For 9 crystals that contain platinum, the densities of states near the Fermi level were calculated with LDA, using Quantum ESPRESSO. The results are given in the table below. Prior to the calculations, each crystal structure had been relaxed with rev-vdW-DF2. The mean atomic mass follows from the chemical formula alone and is not a result of the calculations.

| crystal | mean atomic mass (u) | DOS within 0.2 eV of the Fermi level (states/eV per atom) |
|---|---|---|
| PtWSnSe6 (P3m1) | 107.94 | 0.195 |
| TiPtSe4 (P-3m1) | 93.14 | 0.305 |
| Pt3Te4 (R-3m) | 156.52 | 0.336 |
| PtSiSnC (P3m1) | 88.47 | 0.348 |
| CrPtTe4 (P2/m) | 126.25 | 0.402 |
| CrPtSe4 (P2/m) | 93.83 | 0.451 |
| PtSnPbC (P3m1) | 133.25 | 0.498 |
| PtMoS4 (P2/m) | 69.88 | 0.558 |
| PtGeSb2Te5 (P3m1) | 127.69 | 0.626 |

The mean atomic mass and the density of states near the Fermi level show no clear relation in this table.